### Maximum atomic spin moment, surface energy and work function of films that contain iridium

We list below the maximum atomic spin moment, surface energy and work function of 9 films that contain iridium. None of these numbers is measured: all come from PBE calculations run in Quantum ESPRESSO.

```
crystal        crystal structure    film  max. spin moment of an atom (μB)  surface energy (J/m²)  work function (eV)
Ni3Ir(11-20)                R-3m   5.2 Å                             0.737                    2.4                4.77
CoNiCuIr(110)               Pmm2   4.2 Å                             1.913                    1.9                5.07
Co4Ir(001)                  C2/m  16.1 Å                             1.933                    2.6                4.39
Ni2CuIr(110)                Pmmm   8.5 Å                             0.540                    1.9                5.15
Ni2AuIr(110)                Pmmm   8.7 Å                             0.618                    1.6                5.22
Co3Ir2(001)                 Immm  12.9 Å                             1.777                    2.7                4.87
CoIrRu(100)                 Imm2   6.7 Å                             1.671                    2.8                4.60
MnIrSi(010)                 Pnma   3.9 Å                             3.754                    2.1                4.63
Co2NiIr(100)              P2_1/m   5.1 Å                             2.044                    2.5                4.76
```

The surface energy ranges from 1.6 J/m² for Ni2AuIr(110) up to 2.8 J/m² for CoIrRu(100). In most of the table, the surface energy falls as the work function rises, so that a larger work function tends to come with a lower surface energy.

Co3Ir2(001) and MnIrSi(010) go against the tendency. Although the work function of Co3Ir2(001) is larger (4.87 eV versus 4.63 eV), its surface energy is higher than that of MnIrSi(010) (2.7 J/m² versus 2.1 J/m²). The mean surface energy is 2.5 J/m² for the 5 crystals that contain cobalt and 2.0 J/m² for all the others.